### Density of states near the Fermi level, work function and net spin moment per atom, computed for films with (001) faces

This table contains 9 films with (001) faces with their density of states near the Fermi level, work function and net spin moment per atom, calculated with LDA in VASP. Crystal structures were relaxed with PBEsol before these calculations.

| crystal | crystal structure | film | DOS within 0.2 eV of the Fermi level (states/eV per atom) | work function (eV) | net moment per atom (μB) |
|---|---|---|---|---|---|
| Ni2Pt(001) | – | 12 Å, Ni at the surface | 1.8 | 5.0 | 0.5 |
| Ni2Rh3(001) | – | 9 Å, Ni at the surface | 1.7 | 5.1 | 0.3 |
| Ni4Pd2Pt3(001) | – | 12 Å, Pd at the surface | 1.7 | 5.3 | 0.4 |
| AlCoRu(001) | Cmcm | 10.6 Å | 1.3 | 5.0 | 0.6 |
| AlIn2Fe4(001) | – | 10 Å, In at the surface | 0.9 | 4.3 | 1.1 |
| CoCu2(001) | I4/mmm | 22.0 Å | 0.9 | 5.0 | 0.5 |
| AlGa2Fe4(001) | – | 10 Å, Ga at the surface | 0.8 | 4.3 | 1.1 |
| Al3Fe2(001) | I4/mmm | 7.1 Å | 0.8 | 3.4 | 0.0 |
| AlFe4Si2(001) | – | 10 Å, Si at the surface | 0.6 | 4.6 | 1.1 |

Crystals with a higher density of states near the Fermi level tend to have a larger work function. The tendency does not hold for Ni2Pt(001) compared with Ni2Rh3(001). Although Ni2Pt(001) has the higher density of states near the Fermi level (1.8 states/eV per atom, against 1.7 states/eV per atom for Ni2Rh3(001)), its work function of 5.0 eV is smaller than the 5.1 eV of Ni2Rh3(001).